Calculated density and maximum zone-centre phonon frequency without LO shift for crystals that contain tellurium

The rows hold 10 crystals that contain tellurium. Their density and maximum zone-centre phonon frequency without LO shift are calculated values, obtained with CHGNet 0.3.0 in the chgnet package.

| crystal | density (g/cm³) | max. phonon at Γ, no LO shift (cm⁻¹) |
|---|---|---|
| Li2TiTeO6 (Pmm2) | 3.95 | 756 |
| Ge2TeS (Pm) | 4.98 | 201 |
| NaSbTe2 (R-3m) | 5.17 | 87 |
| Sr3FeTeO7 (I4mm) | 5.28 | 535 |
| In2Te3 (Imm2) | 5.30 | 149 |
| ZnTe (zinc blende) | 5.40 | 156 |
| Sn2TeS (P4/mmm) | 5.77 | 87 |
| GeTe (R3m) | 6.12 | 47 |
| Hg2TeSe (R3m) | 7.49 | 102 |
| PbTe (rock salt) | 7.83 | 27 |

At the top for density stands PbTe, with 7.83 g/cm³. At the bottom stands Li2TiTeO6, with 3.95 g/cm³. Crystals with a higher density tend to have a lower maximum zone-centre phonon frequency without LO shift. Exceptions exist. Take ZnTe: its density, 5.40 g/cm³, is higher than that of NaSbTe2, 5.17 g/cm³. Yet its maximum zone-centre phonon frequency without LO shift, 156 cm⁻¹, is higher than that of NaSbTe2, 87 cm⁻¹. In density, Sr3FeTeO7 and In2Te3 are close, at 5.28 g/cm³ and 5.30 g/cm³. In maximum zone-centre phonon frequency without LO shift they are far apart, at 535 cm⁻¹ and 149 cm⁻¹.